# Computed shear modulus, effective electron mass, effective hole mass and longitudinal speed of sound across crystals that contain zirconium

Here we collect 12 crystals that contain zirconium and their shear modulus, effective electron mass, effective hole mass and longitudinal speed of sound. Every value was calculated with PBEsol, using the unnamed code.

```
crystal      structure  shear modulus (GPa)  electron mass (mₑ)  hole mass (mₑ)  longitudinal speed of sound (km/s)
ZrZnCu2Se4         I-4                 13.2                0.56             0.6                                3.97
ZrGePb2O6         Amm2                 41.5                0.59             0.5                                4.37
Zr2Si3GeO12         P2                 25.8                1.00             2.6                                4.89
NaZr2BiO6           R3                 61.7                0.66             2.9                                5.60
ZrS2            Pca2_1                 42.0                0.81             0.4                                5.81
Ba2ZrGeO6         Amm2                 80.0                0.35             1.5                                5.94
ZrCdO3             R3c                 66.8                0.41             2.3                                6.37
Ba3ZrSn2O9      P4/mmm                 96.7                0.26             1.8                                6.42
Sr3Zr2TiO9        Cmmm                 74.2                0.64             1.4                                7.05
ScZrTaO6        P4_2nm                 96.4                1.37             2.0                                7.32
Zr3GeO8           Cmmm                100.8                0.69             1.9                                7.92
CaZrAl2O6       P4/mmm                140.5                0.59             0.8                                9.06
```

On the whole, the shear modulus and the longitudinal speed of sound go up together: a higher shear modulus tends to come with a higher longitudinal speed of sound. The trend breaks for ZrGePb2O6 and Zr2Si3GeO12. ZrGePb2O6 has a shear modulus of 41.5 GPa and Zr2Si3GeO12 one of 25.8 GPa, yet the longitudinal speed of sound is 4.37 km/s for ZrGePb2O6 and 4.89 km/s for Zr2Si3GeO12, so lower for ZrGePb2O6. The highest longitudinal speed of sound in the table belongs to CaZrAl2O6 (9.06 km/s), the lowest longitudinal speed of sound to ZrZnCu2Se4 (3.97 km/s).